Below are ionisation energy and band gap of 10 films with (11-20) faces, all computed with revPBE+D3(BJ) using CP2K. Structures were relaxed beforehand with PBEsol.

```json
[
  {"crystal": "InGaZnO4(11-20)", "crystal structure": "R3m", "film": "6.6 Å", "ionisation energy (eV)": 6.2, "band gap (eV)": 1.7},
  {"crystal": "MgZnCd2S4(11-20)", "crystal structure": "P3m1", "film": "6.0 Å", "ionisation energy (eV)": 6.0, "band gap (eV)": 2.5},
  {"crystal": "MgO(11-20)", "crystal structure": "wurtzite", "film": "9.9 Å", "ionisation energy (eV)": 5.4, "band gap (eV)": 3.1},
  {"crystal": "ZnSiN2(11-20)", "crystal structure": "P3m1", "film": "6.1 Å", "ionisation energy (eV)": 5.3, "band gap (eV)": 1.4},
  {"crystal": "Al5SbAs4(11-20)", "crystal structure": "R3m", "film": "8.2 Å", "ionisation energy (eV)": 5.2, "band gap (eV)": 1.0},
  {"crystal": "AlCuTe2(11-20)", "crystal structure": "P3m1", "film": "6.4 Å", "ionisation energy (eV)": 5.0, "band gap (eV)": 0.2},
  {"crystal": "AlGaSbP(11-20)", "crystal structure": "R3m", "film": "8.2 Å", "ionisation energy (eV)": 5.0, "band gap (eV)": 1.0},
  {"crystal": "NaBiS2(11-20)", "crystal structure": "R-3m", "film": "4.0 Å", "ionisation energy (eV)": 4.8, "band gap (eV)": 2.4},
  {"crystal": "GaIn3AsN3(11-20)", "crystal structure": "P3m1", "film": "5.4 Å", "ionisation energy (eV)": 4.7, "band gap (eV)": 0.2},
  {"crystal": "LaLuCO(11-20)", "crystal structure": "R3m", "film": "5.3 Å", "ionisation energy (eV)": 2.3, "band gap (eV)": 0.2}
]
```

InGaZnO4(11-20) shows the highest ionisation energy here (6.2 eV), while LaLuCO(11-20) shows the lowest (2.3 eV). A larger band gap mostly goes with a higher ionisation energy. This does not hold for NaBiS2(11-20) and Al5SbAs4(11-20). Although NaBiS2(11-20) has the larger band gap (2.4 eV against 1.0 eV), its ionisation energy of 4.8 eV is lower than the 5.2 eV of Al5SbAs4(11-20). Crystals that contain zinc (3 in all) average 5.8 eV in ionisation energy, against 4.6 eV for the remaining ones.